Using SIESTA at the PBE level, we calculated the density of states near the Fermi level, density, formation energy and volume per atom of 9 crystals of space group P-6m2 that contain zinc. The results are tabulated below. The calculations cannot confirm that all of these crystals can be made. Some have so far been described only on paper.

```
crystal,DOS within 0.2 eV of the Fermi level (states/eV per atom),density (g/cm³),formation energy (eV/atom),volume per atom (Å³)
ZnSiN2,0.283,4.24,0.32,11.90
Na2MnZnO4,0.514,3.70,-1.38,12.94
Na2VZnO4,0.165,3.52,-1.73,13.34
Na2NbZnO4,0.125,3.90,-1.82,14.28
Na2TaZnO4,0.131,5.15,-1.85,14.35
MgZn7,0.225,6.65,0.00,15.03
ZnSnO2,0.171,5.60,-0.94,16.03
Zn4CuAs3,0.277,6.29,0.13,18.14
La2ZnPtGe2,0.600,7.98,-0.87,23.69
```

- There is a broad tendency for a higher density of states near the Fermi level to go with a higher formation energy.
- The tendency does not hold for Na2MnZnO4 and MgZn7. The density of states near the Fermi level is 0.514 states/eV per atom for Na2MnZnO4 and 0.225 states/eV per atom for MgZn7, while the formation energy is -1.38 eV/atom and 0.00 eV/atom respectively, so the formation energy of Na2MnZnO4 is lower.
- Averaged over the 5 crystals that contain oxygen, the formation energy is -1.54 eV/atom. The remaining crystals average -0.10 eV/atom.
- Along Na2VZnO4 -1.73 eV/atom, Na2NbZnO4 -1.82 eV/atom, Na2TaZnO4 -1.85 eV/atom, one element moves down its group and the formation energy falls at each step.